**Point defects in crystals that contain phosphorus compared by maximum shift of a host atom and outward shift of the neighbours**

For 13 point defects in crystals that contain phosphorus we have calculated the maximum shift of a host atom and outward shift of the neighbours with PBEsol, using GPAW 26.7.0, and the results are collected in the following table.

| crystal | crystal structure | defect | max. shift of a host atom (Å) | mean outward shift of neighbours (Å) |
|---|---|---|---|---|
| Al2PN | P3m1 | P-on-Al antisite (3-fold site), cell of 36 atoms | 0.53 | 0.4 |
| Li5TiP3 | C2/c | Li-on-Ti antisite, cell of 36 atoms | 0.24 | 0.2 |
| Hf3Si3P8 | C2 | Hf-on-Si antisite (6-fold site), cell of 28 atoms | 0.24 | 0.1 |
| Al5As4P | R3m | As-on-Al antisite (site 1 of 5), cell of 40 atoms | 0.14 | 0.1 |
| BP | Imm2 | P vacancy, −1.2% biaxial strain in the (110) plane, cell of 31 atoms | 0.12 | 0.1 |
| Nb4BP2C | P-3m1 | C vacancy, cell of 31 atoms | 0.05 | 0.0 |
| CaMnCoP2 | I-4m2 | Co-on-Mn antisite, cell of 25 atoms | 0.03 | 0.0 |
| YZn3P3 | P6_3/mmc | Y vacancy, cell of 41 atoms | 0.56 | 0.0 |
| TaNbP2 | Imm2 | Ta-on-Nb antisite, cell of 36 atoms | 0.00 | 0.0 |
| Cs2SiAsP | Ima2 | P-on-As antisite, cell of 30 atoms | 0.07 | 0.0 |
| LiFeP | P4/nmm | Fe vacancy, cell of 23 atoms | 0.04 | 0.0 |
| In2AsP | P-4m2 | As vacancy, cell of 31 atoms | 0.47 | -0.3 |
| In3AsP2 | P3m1 | In vacancy (next to 3 As and 1 P), cell of 23 atoms | 0.37 | -0.4 |

The maximum shift of a host atom does not appear to follow the outward shift of the neighbours in any clear way across this table.